The table below lists the elastic constant C11, volume per atom and Poisson's ratio of 11 crystals that contain titanium, as calculated with PET-OMat-S in UPET.

| crystal | structure | C11 (GPa) | volume per atom (Å³) | Poisson's ratio |
|---|---|---|---|---|
| Ba2ZrTiO6 | P4mm | 277.69 | 14.23 | 0.24 |
| TiAs | P6_3/mmc | 176.56 | 17.46 | 0.26 |
| SrTiGa4 | P6/mmm | 112.49 | 20.95 | 0.26 |
| TiMo2N3 | P-6m2 | 543.86 | 9.98 | 0.26 |
| Hf2Ti2NbN5 | I4mm | 456.88 | 10.85 | 0.29 |
| YTiSn | P4/nmm | 97.55 | 24.23 | 0.29 |
| Li2TiAu | P4/mmm | 62.73 | 15.95 | 0.32 |
| Ti3CrMoN5 | I4mm | 439.34 | 9.54 | 0.33 |
| TiSi2C3 | I-4m2 | 380.29 | 11.44 | 0.33 |
| BaHfTi2O6 | R3 | 249.12 | 12.82 | 0.33 |
| Ti2NbPt | Heusler | 273.17 | 16.11 | 0.33 |

In most cases, the crystals whose volume per atom is larger are those whose elastic constant C11 is lower. The tendency does not hold in every case. Compare TiAs and Li2TiAu: the former has the larger volume per atom (17.46 Å³ against 15.95 Å³), but its elastic constant C11 is higher (176.56 GPa against 62.73 GPa).